### Crystals that contain sulfur: minimum direct gap, Poisson's ratio and longitudinal speed of sound

The following table holds calculated values. It gives the minimum direct gap, Poisson's ratio and longitudinal speed of sound for 6 crystals that contain sulfur. The calculations used r2SCAN in VASP. The mean atomic mass is fixed by the composition. It was not calculated.

```
crystal	structure	minimum direct gap (eV)	Poisson's ratio	longitudinal speed of sound (km/s)	mean atomic mass (u)
BeS	zinc blende	6.24	0.21	8.930	20.54
ZrSiS4	I4_1/amd	2.02	0.29	6.725	41.26
NbCu3S4	P-43m	2.28	0.24	4.382	51.47
HfSF2	P4/mmm	2.00	0.30	5.860	62.14
PdS	P4_2/m	0.27	0.37	5.115	69.24
Cd4TeS3	P3m1	0.29	0.37	3.878	84.18
```

In most cases, the crystal with the higher Poisson's ratio has the smaller minimum direct gap.